The following table gives the calculated maximum shift of a host atom and gap between filled and empty levels for each of 18 point defects in crystals that contain nitrogen. All values were obtained with r2SCAN in VASP 6.6.1.

```
crystal     crystal structure                                             defect  max. shift of a host atom (Å)  gap between filled and empty levels (eV)
Al2Ga3InN6               P3m1          N vacancy (site 4 of 6), cell of 35 atoms                           0.04                                       0.0
YScInN3                  P3m1                       In vacancy, cell of 23 atoms                           0.14                                       0.0
ScAl2N3                  Immm                   H interstitial, cell of 31 atoms                           0.30                                       0.0
Al2InN3                  P3m1          N vacancy (site 2 of 6), cell of 35 atoms                           0.12                                       0.0
Cu3N                ReO3 type                   F interstitial, cell of 33 atoms                           0.03                                       0.0
Si3Ge2SnN8                 Pm          N vacancy (site 6 of 8), cell of 27 atoms                           0.55                                       0.0
Sn3N4                   Fd-3m         Sn vacancy (4-fold site), cell of 27 atoms                           0.14                                       0.0
AlBN2                     R3m         Al vacancy (site 2 of 2), cell of 31 atoms                           0.15                                       0.0
Sc2AlInN4                Pmm2          N vacancy (site 1 of 4), cell of 31 atoms                           0.37                                       0.0
Si2GeN4                    P1         N vacancy (site 6 of 16), cell of 27 atoms                           0.21                                       0.5
AlIn2N3                  P3m1  In-on-Al antisite (site 2 of 2), cell of 36 atoms                           0.23                                       0.5
Na3BN2                 P2_1/c                   B interstitial, cell of 25 atoms                           1.18                                       0.9
MgSiN2                  I-42d                   N interstitial, cell of 33 atoms                           0.63                                       1.4
ScInN2                   P2/m  Sc-on-In antisite (site 2 of 2), cell of 24 atoms                           0.05                                       1.7
ScAlInN3                 P3m1                Al-on-In antisite, cell of 24 atoms                           0.12                                       2.0
SiGeSnN4                   Pm  Si-on-Ge antisite (site 2 of 2), cell of 28 atoms                           0.13                                       2.2
Al2GaInN4                 I-4                In-on-Ga antisite, cell of 32 atoms                           0.14                                       2.5
Al3InN4                 P-43m                Al-on-In antisite, cell of 32 atoms                           0.20                                       3.1
```

The maximum shift of a host atom is largest for the B interstitial in Na3BN2, which reaches 1.18 Å, and smallest for the F interstitial in Cu3N, which has 0.03 Å. No consistent connection between the gap between filled and empty levels and the maximum shift of a host atom can be discerned in these data.